For 15 crystals that contain nickel, the maximum atomic spin moment and density of states near the Fermi level were calculated in VASP at the rSCAN level and are listed below. The crystal structures had been relaxed with PBEsol before these calculations. Mean atomic mass in the table comes from the chemical formula, not from the calculations. Calculations of this kind do not show whether all of these crystals can be made, and some exist only on paper.

| crystal | mean atomic mass (u) | max. spin moment of an atom (μB) | DOS within 0.2 eV of the Fermi level (states/eV per atom) |
|---|---|---|---|
| Fe3Ni2 (Fmmm) | 57.0 | 2.756 | 0.7 |
| NiCu (C2) | 61.1 | 0.431 | 0.8 |
| Co3Ni3Pt2 (P4mm) | 92.9 | 2.022 | 0.9 |
| CoNi3 (P4/mmm) | 58.8 | 1.993 | 0.9 |
| FeNiPdPt (P4/mmm) | 104.0 | 3.362 | 0.6 |
| Fe3NiN (Pm-3m) | 48.0 | 2.681 | 0.7 |
| Fe3Co4Ni (Amm2) | 57.7 | 2.809 | 0.8 |
| Fe3Ni3Pt2 (P4mm) | 91.7 | 3.138 | 0.6 |
| MnNiRhSn (F-43m) | 83.8 | 3.913 | 0.7 |
| MnNi2Sn (Heusler) | 72.8 | 3.831 | 0.5 |
| FeCoNiPt (P4/mmm) | 92.1 | 3.127 | 0.5 |
| MnFe6CoNi2 (P4mm) | 56.6 | 3.075 | 0.7 |
| CoNiSi (half-Heusler) | 48.6 | 1.640 | 1.2 |
| MnNiP (P-62m) | 48.2 | 2.939 | 0.6 |
| Co4NiRu3 (Amm2) | 74.7 | 1.819 | 0.9 |

As a general tendency, a higher density of states near the Fermi level goes with a smaller maximum atomic spin moment in this table. One exception: MnNiRhSn has the higher density of states near the Fermi level (0.7 states/eV per atom against 0.5 states/eV per atom for FeCoNiPt), yet its maximum atomic spin moment (3.913 μB) is larger than that of FeCoNiPt (3.127 μB).